Here the calculated mean nearest-neighbour distance, formation energy and minimum optical phonon frequency are shown for 13 crystals of space group R3m. The values come from r2SCAN calculations carried out in the unnamed plane-wave code.

| crystal | mean nearest-neighbour distance (Å) | formation energy (eV/atom) | min. optical phonon at Γ (cm⁻¹) |
|---|---|---|---|
| MgSnN2 | 2.05 | -0.358 | 125 |
| MgO | 1.97 | -2.849 | 107 |
| AlGaIn2N4 | 1.97 | -0.505 | 67 |
| Zn3CdSeS3 | 2.39 | -0.900 | 66 |
| GaInSbN | 2.19 | 0.041 | 61 |
| ZnBe3Te2S2 | 2.28 | -0.714 | 59 |
| Ga5As3P2 | 2.40 | -0.476 | 49 |
| ZnSe | 2.45 | -0.845 | 38 |
| In5AsP3N | 2.45 | -0.195 | 35 |
| Cd2PCl | 2.54 | -0.503 | 34 |
| Ga3InBSb5 | 2.57 | 0.007 | 31 |
| Mg2Cd2TeS3 | 2.52 | -1.122 | 26 |
| Ga2In5Sb7 | 2.76 | -0.222 | 22 |

In this table, a larger mean nearest-neighbour distance mostly goes along with a lower minimum optical phonon frequency. AlGaIn2N4 and MgSnN2 are one counterexample. The mean nearest-neighbour distance of MgSnN2 (2.05 Å) is larger than that of AlGaIn2N4 (1.97 Å), but the minimum optical phonon frequency of MgSnN2 (125 cm⁻¹) is higher than that of AlGaIn2N4 (67 cm⁻¹). Whether each of these crystals can be made is not something these calculations show, and some exist only on paper.